Computed density of states near the Fermi level and lattice parameter a for a set of crystals of the WC type

We calculate the density of states near the Fermi level and lattice parameter a of 8 crystals of the WC type with PBE+D3(BJ), using VASP 6.6.1, and collect the results in the table below.

```json
[
  {"crystal": "LuTe", "DOS within 0.2 eV of the Fermi level (states/eV per atom)": 0.986, "a (Å)": 3.9512},
  {"crystal": "BiP", "DOS within 0.2 eV of the Fermi level (states/eV per atom)": 0.470, "a (Å)": 3.8621},
  {"crystal": "InN", "DOS within 0.2 eV of the Fermi level (states/eV per atom)": 0.165, "a (Å)": 3.2302},
  {"crystal": "InAg", "DOS within 0.2 eV of the Fermi level (states/eV per atom)": 0.271, "a (Å)": 3.1931},
  {"crystal": "BP", "DOS within 0.2 eV of the Fermi level (states/eV per atom)": 0.293, "a (Å)": 2.9811},
  {"crystal": "GaN", "DOS within 0.2 eV of the Fermi level (states/eV per atom)": 0.261, "a (Å)": 2.9551},
  {"crystal": "MoN", "DOS within 0.2 eV of the Fermi level (states/eV per atom)": 0.543, "a (Å)": 2.8498},
  {"crystal": "SiC", "DOS within 0.2 eV of the Fermi level (states/eV per atom)": 0.286, "a (Å)": 2.8291}
]
```

In this table the density of states near the Fermi level does not follow the lattice parameter a in any clear way. The lattice parameter a ranges from 2.8291 Å for SiC up to 3.9512 Å for LuTe.